**Films that contain oxygen, calculated band gap and electron affinity**

For 6 films that contain oxygen, the band gap and electron affinity below were calculated with PBE0@PBE using GPAW. The crystal structures were relaxed beforehand with PBEsol.

```
crystal        crystal structure    film  band gap (eV)  electron affinity (eV)
TaNO(001)                   C2/m  19.2 Å           3.60                    3.58
AlHO2(010)                  Pnma   7.1 Å           6.44                    1.87
MgZnO2(10-10)               R-3m   3.5 Å           3.85                    3.32
LiAlO2(11-20)               R-3m   8.4 Å           5.93                    1.61
SnSiO4(010)                 Cmmm   6.4 Å           4.09                    5.17
ZrHfO4(010)                 Pmmn   7.1 Å           6.15                    1.24
```

Where the band gap is larger, the electron affinity is mostly smaller. Against this, AlHO2(010) has a larger band gap than LiAlO2(11-20) (6.44 eV against 5.93 eV) but a larger electron affinity (1.87 eV against 1.61 eV). The band gap is largest for AlHO2(010) and smallest for TaNO(001), at 6.44 eV and 3.60 eV.